## Results for crystals of four elements: maximum atomic spin moment and density of states near the Fermi level

Calculations with PBEsol in GPAW 26.7.0 yield the maximum atomic spin moment and density of states near the Fermi level for 7 crystals of four elements. These values make up the table. A separate relaxation with LDA supplied the crystal structures. The column of mean atomic masses is taken from the formulas rather than computed.

| crystal | mean atomic mass (u) | max. spin moment of an atom (μB) | DOS within 0.2 eV of the Fermi level (states/eV per atom) |
|---|---|---|---|
| ZnCu2SnO4 (P-3m1) | 46.9 | 0.0 | 0.6 |
| KTiSeS (Pmm2) | 49.5 | 0.7 | 0.7 |
| AlRuBi2O6 (I4/m) | 64.2 | 0.7 | 0.5 |
| AlFeBi2O6 (I4/m) | 59.7 | 0.9 | 0.5 |
| La2AlFeO6 (P4/mmm) | 45.7 | 1.1 | 0.3 |
| TiFeCoRe (P4mm) | 87.2 | 1.5 | 1.2 |
| Fe2Pd4SiGe (P4/mmm) | 79.8 | 2.6 | 1.0 |

The density of states near the Fermi level and the mean atomic mass mostly rise together in this table. One exception is KTiSeS. Its density of states near the Fermi level of 0.7 states/eV per atom exceeds the 0.5 states/eV per atom of AlRuBi2O6, but its mean atomic mass (49.5 u) is lower than that of AlRuBi2O6 (64.2 u).